# Values of distance to the site's neighbours and change in volume per atom calculated for point defects in crystals that contain cerium

The distance to the site's neighbours and change in volume per atom reported here for 9 point defects in crystals that contain cerium are calculated values. They were obtained with the unnamed plane-wave code, using PBEsol.

| crystal | crystal structure | defect | mean distance to neighbours (Å) | change in volume (%) |
|---|---|---|---|---|
| CeMgPd | P-62m | 11.1% Sr | 3.28 | 1.17 |
| CeCo2Si2 | I4/mmm | La-doped, cell of 25 atoms | 3.09 | 1.26 |
| RbCeSeO | Pmm2 | 25% As, +1.2% biaxial strain in the (001) plane | 2.83 | 0.45 |
| Ce2ZrS6 | P-3m1 | Y-doped, cell of 36 atoms | 2.82 | −0.28 |
| CeAs | rock salt | 12.5% Zr | 2.82 | −3.46 |
| CePd2Si2 | I4/mmm | Al-doped, −1.6% biaxial strain in the (001) plane, cell of 25 atoms | 2.47 | 0.68 |
| CeRu2Si2 | I4/mmm | 25% Ni | 2.41 | −2.18 |
| CeCu2SiGe | I4mm | 25% Ni | 2.34 | −1.45 |
| Ce2YO3 | P-3m1 | Hf-doped, cell of 24 atoms | 2.21 | −1.54 |

The distances to the site's neighbours and changes in volume per atom in the table are broadly correlated: crystals with a larger distance to the site's neighbours mostly show a larger change in volume per atom. This trend is not followed by CeAs with 12.5% Zr and CeCu2SiGe with 25% Ni. For CeAs with 12.5% Zr, the distance to the site's neighbours is 2.82 Å and the change in volume per atom is −3.46 %, while for CeCu2SiGe with 25% Ni they are 2.34 Å and −1.45 %. Thus the distance to the site's neighbours of CeAs with 12.5% Zr is larger, but its change in volume per atom is smaller. For RbCeSeO with 25% As and CeAs with 12.5% Zr, nearly identical distances to the site's neighbours (2.83 Å vs 2.82 Å) are accompanied by distinctly different changes in volume per atom (0.45 % vs −3.46 %).